**Table of density, formation energy and lattice parameter a for crystals of space group P4/mmm that contain ruthenium**

Listed here are 10 crystals of space group P4/mmm that contain ruthenium together with their density, formation energy and lattice parameter a, as calculated in SIESTA at the PBEsol level. The mean atomic mass is not a calculated result but follows directly from the formula.

| crystal | mean atomic mass (u) | density (g/cm³) | formation energy (eV/atom) | a (Å) |
|---|---|---|---|---|
| CaRuSO2 | 41.04 | 4.7 | -1.457 | 3.84 |
| SrRuSO2 | 50.55 | 5.6 | -1.470 | 3.93 |
| Al2NiRu | 53.43 | 7.0 | -0.682 | 2.98 |
| Al2CoRu | 53.49 | 7.2 | -0.614 | 2.92 |
| BaRuSO2 | 60.49 | 6.4 | -1.419 | 4.10 |
| RuPbSO2 | 74.47 | 8.3 | -0.704 | 3.93 |
| Be2PtRu | 78.54 | 12.1 | -0.511 | 2.77 |
| Ti2TaRu3 | 96.65 | 11.0 | -0.635 | 3.07 |
| TaCo2Ru | 99.97 | 13.2 | -0.224 | 3.70 |
| TiTaRu2 | 107.74 | 12.0 | -0.539 | 3.08 |

Where the density is higher, the formation energy is usually higher too, although the relation is not strict. The tendency does not hold for SrRuSO2 and CaRuSO2. Although SrRuSO2 has a higher density (5.6 g/cm³, against 4.7 g/cm³ for CaRuSO2), its formation energy of -1.470 eV/atom is lower than the -1.457 eV/atom of CaRuSO2. In terms of formation energy, TaCo2Ru comes top with -0.224 eV/atom and SrRuSO2 bottom with -1.470 eV/atom. Some of the crystals here exist only on paper, and calculations of this sort cannot show which of them can be made.